### Calculated substitution energy and change in volume per atom of chlorine-doped crystals that contain sulfur

The substitution energy and change in volume per atom listed here for 16 chlorine-doped crystals that contain sulfur are calculated values. We obtained them with PBE+D3(BJ) in VASP.

| crystal | crystal structure | defect | substitution energy (eV) | change in volume (%) |
|---|---|---|---|---|
| TaNbSe2S2 | P3m1 | Cl-doped, cell of 24 atoms | -0.42 | 0.57 |
| HgS | P3_221 | Cl-doped, cell of 24 atoms | 0.27 | 0.33 |
| PtSeS | P-3m1 | Cl-doped, cell of 24 atoms | 0.55 | 1.56 |
| SnS2 | P6_3mc | Cl-doped, cell of 24 atoms | -0.24 | 0.96 |
| Mo2Se3S | Pmn2_1 | Cl-doped, cell of 24 atoms | 0.72 | -0.88 |
| Sb2S3 | R-3m | Cl-doped, −0.5% biaxial strain in the (0001) plane, cell of 35 atoms | 0.24 | 1.21 |
| ZrHf2Se3S3 | P3m1 | Cl-doped, cell of 36 atoms | 0.03 | -0.06 |
| Bi4Te3S3 | R3m | Cl-doped, cell of 30 atoms | -0.13 | 0.90 |
| HfTiSe3S | P3m1 | Cl-doped, cell of 24 atoms | -0.80 | 0.18 |
| NbMoS4 | P-6m2 | Cl-doped, cell of 24 atoms | -0.73 | 0.45 |
| ZrSeS | P-6m2 | Cl-doped, cell of 24 atoms | -1.11 | -0.59 |
| Al4TeSeS2 | P3m1 | Cl-doped, cell of 32 atoms | 0.92 | 0.61 |
| SnTeS | P3m1 | Cl-doped, cell of 24 atoms | -0.35 | 1.60 |
| NbSeS | P-6m2 | Cl-doped, cell of 24 atoms | -1.07 | -0.20 |
| Ga4Te2SeS | P3m1 | Cl-doped, cell of 32 atoms | 0.63 | 1.33 |
| TiSnTe2S2 | P3m1 | Cl-doped, cell of 24 atoms | -0.50 | 1.53 |

In this table the substitution energy and the change in volume per atom show no clear relation. Of the crystals in the table, 3 contain niobium. Their substitution energy averages -0.74 eV, while the other crystals average 0.02 eV. The highest substitution energy here is that of Cl-doped Al4TeSeS2, 0.92 eV, and the lowest is that of Cl-doped ZrSeS, -1.11 eV. Only neutral defects are included, and the energies assume atoms are exchanged with the pure elements.